The following 12 crystals that contain titanium are shown with mean nearest-neighbour distance, formation energy and density of states near the Fermi level. The calculations used AM05 and were run in SIESTA. The mean atomic mass is not a calculated result. It follows from the formula.

| crystal | mean nearest-neighbour distance (Å) | formation energy (eV/atom) | DOS within 0.2 eV of the Fermi level (states/eV per atom) | mean atomic mass (u) |
|---|---|---|---|---|
| TiNb2NiCu6 (P4mm) | 2.496 | 0.0230 | 0.8 | 67 |
| TiNb2CoCu6 (P4mm) | 2.482 | 0.0349 | 0.8 | 67 |
| Ti2AlCu (P4mm) | 2.648 | -0.2318 | 0.8 | 47 |
| TiNb3N2 (Imm2) | 2.075 | -1.1577 | 0.7 | 59 |
| TiZn (R-3m) | 2.715 | -0.0314 | 0.7 | 57 |
| Ti3NiSi4 (Pm) | 2.437 | -0.6677 | 0.5 | 39 |
| TiTaCu6 (Pmm2) | 2.505 | -0.0143 | 0.5 | 76 |
| TiNb3N4 (R-3m) | 2.162 | -1.4870 | 0.4 | 48 |
| Ti2WN3 (Immm) | 2.100 | -1.4857 | 0.4 | 54 |
| Ti2TaSi2 (P4/mbm) | 2.494 | -0.8523 | 0.4 | 67 |
| Ti2WSi2 (P4/mbm) | 2.459 | -0.7667 | 0.4 | 67 |
| TiPtSi2 (Pmn2_1) | 2.512 | -0.6584 | 0.4 | 75 |

Where the mean nearest-neighbour distance is larger, the formation energy is mostly higher as well. An exception is Ti2AlCu. It has a larger mean nearest-neighbour distance than TiNb2CoCu6 (2.648 Å and 2.482 Å), yet a lower formation energy (-0.2318 eV/atom and 0.0349 eV/atom). Of these crystals, TiZn has the largest mean nearest-neighbour distance, at 2.715 Å. TiNb3N2 has the smallest mean nearest-neighbour distance, at 2.075 Å.